# Crystals that contain bromine, computed minimum direct gaps

The table below lists the minimum direct gaps of 10 crystals that contain bromine, calculated with rSCAN in GPAW. The structures used here are those obtained from a relaxation with r2SCAN. Unlike the other columns, the mean atomic mass is not obtained from the calculations but from the composition.

| crystal | structure | mean atomic mass (u) | minimum direct gap (eV) |
|---|---|---|---|
| TiZnBr6 | R-3 | 74.1 | 1.517 |
| K2CuSbBr6 | Fm-3m | 74.3 | 1.644 |
| CsGeBr2Cl | Cm | 80.2 | 1.604 |
| Ag3SBr | R3 | 87.1 | 1.304 |
| Cs2TeBr6 | Fm-3m | 97.0 | 2.465 |
| CsCdBr3 | cubic perovskite | 97.0 | 1.738 |
| Cs2PtBr6 | Fm-3m | 104.5 | 1.558 |
| CsGeI2Br | Pmmm | 107.8 | 2.015 |
| CsSnI2Br | Pmmm | 117.1 | 1.883 |
| CsPbI2Br | Pmmm | 134.8 | 2.641 |

In most cases, a crystal with a higher mean atomic mass also has a larger minimum direct gap. The tendency does not hold for Ag3SBr and K2CuSbBr6. Although the mean atomic mass of Ag3SBr is higher (87.1 u, compared with 74.3 u), its minimum direct gap of 1.304 eV is smaller than the 1.644 eV of K2CuSbBr6. Another exception concerns CsSnI2Br and Cs2TeBr6. Of the two, CsSnI2Br has the higher mean atomic mass, 117.1 u as opposed to 97.0 u. Its minimum direct gap, however, is smaller than that of Cs2TeBr6, at 1.883 eV against 2.465 eV. For CsGeI2Br 2.015 eV, CsSnI2Br 1.883 eV, CsPbI2Br 2.641 eV, which differ only by one element taken down its group, no uniform direction of change in the minimum direct gap is found.